How crystals that contain aluminium compare in density, effective electron mass, volume per atom and minimum direct gap

This table gathers 12 crystals that contain aluminium and gives the density, effective electron mass, volume per atom and minimum direct gap of each, as LDA predicts them in CP2K.

| crystal | structure | density (g/cm³) | electron mass (mₑ) | volume per atom (Å³) | minimum direct gap (eV) |
|---|---|---|---|---|---|
| Al2GaB3N6 | Amm2 | 3.010 | 0.674 | 11.0 | 2.1 |
| Al8Se7S | P3m1 | 3.523 | 0.603 | 23.6 | 2.0 |
| Al4GaBN6 | Cm | 3.936 | 0.372 | 9.6 | 4.2 |
| YAl2InN4 | P3m1 | 4.952 | 0.230 | 13.1 | 1.4 |
| Al2In2BAs5 | Cm | 5.026 | 0.106 | 22.1 | 0.4 |
| Sc2Al2InN5 | C2/m | 5.402 | 0.526 | 10.1 | 1.5 |
| Al2GaSb2As | Cm | 4.691 | 0.179 | 26.1 | 1.0 |
| AlGa2P3 | P3m1 | 3.622 | 0.354 | 19.8 | 1.9 |
| ScAl2GaO6 | P-3m1 | 4.534 | 0.464 | 9.7 | 3.6 |
| LaYAl2O6 | R32 | 6.159 | 1.513 | 10.2 | 4.6 |
| AlGaBN3 | P3m1 | 4.567 | 0.402 | 9.1 | 3.6 |
| Cs2Al2Br3Cl3 | Fmm2 | 3.853 | 0.326 | 28.7 | 1.8 |

Between AlGaBN3, at 9.1 Å³, and Cs2Al2Br3Cl3, at 28.7 Å³, lie the volumes per atom of all the other crystals. Sort the crystals by volume per atom, and their minimum direct gaps mostly run the other way.

The trend does not hold for Al8Se7S and YAl2InN4. The volume per atom of Al8Se7S (23.6 Å³) exceeds that of YAl2InN4 (13.1 Å³), while the minimum direct gap of Al8Se7S (2.0 eV) is larger than the 1.4 eV of YAl2InN4. Sc2Al2InN5 and LaYAl2O6 have nearly the same volume per atom, 10.1 Å³ and 10.2 Å³, but clearly different minimum direct gaps, 1.5 eV and 4.6 eV. Among the crystals, 5 contain nitrogen. Their mean volume per atom is 10.6 Å³, against 20.0 Å³ for all the others.